UPET calculations with PET-OMAD-S give the density and volume per atom of the 8 crystals that contain niobium listed here.

```
crystal             density (g/cm³)  volume per atom (Å³)
NbSi6Ge2C5 (R3m)                4.2                  13.3
ZrTiNb2Si4 (Pmm2)               5.8                  15.8
KCaNbWO6 (F-43m)                6.1                  12.4
TaNbCu6Se8 (P-42m)              6.1                  21.8
Ti3Nb2N5 (R-3m)                 6.8                   9.8
Nb2Cr2CN (P4mm)                 7.8                  11.1
HfNbC2 (R-3m)                  10.6                  11.6
Ta2Nb2CN3 (I4/mmm)             11.7                  10.6
```

Extremes of density: Ta2Nb2CN3 at 11.7 g/cm³ and NbSi6Ge2C5 at 4.2 g/cm³. Volume per atom and density tend to move in opposite directions across the table. Compared with NbSi6Ge2C5, TaNbCu6Se8 has a larger volume per atom, 21.8 Å³ against 13.3 Å³, but a higher density, 6.1 g/cm³ against 4.2 g/cm³. Heavier atoms (80 u on average, against 33 u for NbSi6Ge2C5) make TaNbCu6Se8 the denser crystal, despite its larger volume per atom. Crystals that contain carbon (4 in total) average 8.6 g/cm³ in density, the others 6.2 g/cm³.